Calculations with PBE in VASP 6.6.1 give the distance to the site's neighbours, maximum gap near the Fermi level and change in volume per atom of 19 point defects in crystals that contain strontium, collected in the table below.

```
crystal,crystal structure,defect,mean distance to neighbours (Å),max. gap near the Fermi level (eV),change in volume (%)
K5Sr2Sb3,I4/mmm,"Rb-doped, cell of 30 atoms",3.878,0.447,0.360
Sr3SbN,Pm-3m,"As-doped, cell of 35 atoms",3.649,0.290,-0.744
Sr4Se3S,R-3m,"I-doped, cell of 32 atoms",3.287,2.188,1.516
SrCl2,fluorite,"Ba-doped, cell of 24 atoms",3.143,5.207,1.782
Ba2SrZr3O9,P-3m1,"Cs-doped, cell of 30 atoms",3.048,3.248,0.877
BaSr2P2O8,R-3m,"Y-doped, cell of 26 atoms",2.769,4.037,1.088
SrMg2As2,P-3m1,"8.33% In, −3% biaxial strain in the (0001) plane",2.734,1.120,0.288
Sr2ZrSnO6,I4/m,"La-doped, cell of 30 atoms",2.697,3.503,1.622
SrMg2N2,P-3m1,25% Sb,2.637,0.326,13.699
SrLi4S2Br2,P4/mmm,"Ag-doped, cell of 36 atoms",2.371,2.652,0.972
SrCu2O2,I4_1/amd,"Lu-doped, cell of 30 atoms",2.305,1.558,-0.313
SrSnO3,cubic perovskite,"Bi-doped, cell of 40 atoms",2.129,1.267,2.767
Ba2SrTi3O9,Amm2,"Sc-doped, cell of 30 atoms",2.114,2.287,1.264
Sr2HfTiO6,I4/m,"N-doped, cell of 30 atoms",2.059,1.945,0.685
SrMgF4,Cmc2_1,"Li-doped, cell of 24 atoms",2.055,6.787,-0.665
BaSr2Ti3O9,P-3m1,11.1% Ni,1.943,0.993,-0.770
Ba3SrNb2O9,P-3m1,"Ge-doped, cell of 30 atoms",1.868,2.845,-2.135
Sr2MgB2O6,C2/m,25% Ge,1.771,2.212,6.006
SrMg2FeH8,P-3m1,"Ga-doped, cell of 36 atoms",1.737,1.520,-0.972
```

Whatever connection there may be between distance to the site's neighbours and change in volume per atom, it does not show up in these numbers. On average, the distance to the site's neighbours comes to 2.039 Å for the 3 crystals that contain titanium, and to 2.630 Å for the rest.